Crystals of space group Imma that contain oxygen: band gap and formation energy

The band gap and formation energy given here for 7 crystals of space group Imma that contain oxygen are results of LDA calculations carried out with GPAW.

```
crystal	band gap (eV)	formation energy (eV/atom)
MgGe2O4	1.060	-2.09
MgSn2O4	0.752	-2.05
ScAlMgO4	4.264	-3.44
MgSi2O4	1.249	-2.55
ScZnAlO4	3.597	-3.08
MgZnO2	1.998	-2.33
BaSrO2	1.939	-2.88
```

Where the formation energy is higher, the band gap is usually smaller. MgZnO2 does not follow this tendency. Compared with MgSi2O4, it has the higher formation energy (-2.33 eV/atom against -2.55 eV/atom), but the larger band gap (1.998 eV against 1.249 eV). The band gap ranges from 0.752 eV for MgSn2O4 to 4.264 eV for ScAlMgO4.